**Point defects in crystals that contain boron: maximum gap near the Fermi level and maximum atomic spin moment**

Here are 6 point defects in crystals that contain boron with their maximum gap near the Fermi level and maximum atomic spin moment. The values come from PBE calculations run in SIESTA 5.4.2. All structures come from an earlier relaxation with PBEsol.

```
crystal   crystal structure                                                                defect  max. gap near the Fermi level (eV)  max. spin moment of an atom (μB)
SnPbB2O6                R-3                                           B vacancy, cell of 39 atoms                               2.880                               0.2
Al5BN6                   R3                                            Pb-doped, cell of 48 atoms                               1.845                               0.2
BN                 wurtzite                                      N interstitial, cell of 37 atoms                               3.327                               0.5
AlB5N6                   R3                             N vacancy (site 1 of 4), cell of 47 atoms                               2.195                               0.6
Mg3B2O6                Pnnm                                           B vacancy, cell of 43 atoms                               3.841                               0.9
AlBN2                  P3m1  Al vacancy, −1% biaxial strain in the (0001) plane, cell of 35 atoms                               3.216                               0.7
```

As a rule, though with exceptions, the maximum atomic spin moment is larger where the maximum gap near the Fermi level is larger. The B vacancy in SnPbB2O6 and the N vacancy in AlB5N6 go against this. The B vacancy in SnPbB2O6 has the larger maximum gap near the Fermi level of the two (2.880 eV against 2.195 eV), yet its maximum atomic spin moment is smaller: 0.2 μB against 0.6 μB.

Mean maximum gap near the Fermi level: 2.419 eV for the 3 crystals that contain aluminium, 3.349 eV for all others. The B vacancy in Mg3B2O6 has the largest maximum gap near the Fermi level in the table at 3.841 eV, and Pb-doped Al5BN6 the smallest at 1.845 eV.